Using VASP 6.6.1 with PBEsol, I obtained the formation energy, density of states near the Fermi level and density of 12 crystals that contain lutetium, listed in the table below.

| crystal | structure | formation energy (eV/atom) | DOS within 0.2 eV of the Fermi level (states/eV per atom) | density (g/cm³) |
|---|---|---|---|---|
| LuBi | rock salt | −0.758 | 0.149 | 11.10 |
| LuO2 | P4/nmm | −2.819 | 0.329 | 10.81 |
| LuNiPtSi2 | I4mm | −0.874 | 0.416 | 10.40 |
| LuAl3 | P6_3/mmc | −0.398 | 0.417 | 5.85 |
| Lu2Pd2Si | P4/mbm | −0.772 | 0.490 | 10.36 |
| Lu3N2 | R-3m | −1.519 | 0.527 | 11.32 |
| LuYMgAl | F-43m | −0.271 | 0.577 | 5.60 |
| LuTe | zinc blende | −0.668 | 0.619 | 6.90 |
| LuMg6Hf | P-6m2 | 0.076 | 0.627 | 4.65 |
| LuGa2Ni2 | I4/mmm | −0.536 | 0.742 | 9.35 |
| Lu3Si2F | P-4m2 | −1.090 | 0.789 | 7.93 |
| LuMg3 | Cu3Au type | −0.010 | 0.791 | 4.31 |

There is a general tendency for the formation energy to be lower when the density is higher. This does not hold for LuBi and Lu3Si2F. Although the density of LuBi is higher (11.10 g/cm³ compared with 7.93 g/cm³), its formation energy of −0.758 eV/atom is higher than the −1.090 eV/atom of Lu3Si2F. The 3 crystals that contain magnesium have a mean formation energy of −0.068 eV/atom, compared with −1.048 eV/atom for the others. The formation energy ranges from −2.819 eV/atom for LuO2 to 0.076 eV/atom for LuMg6Hf.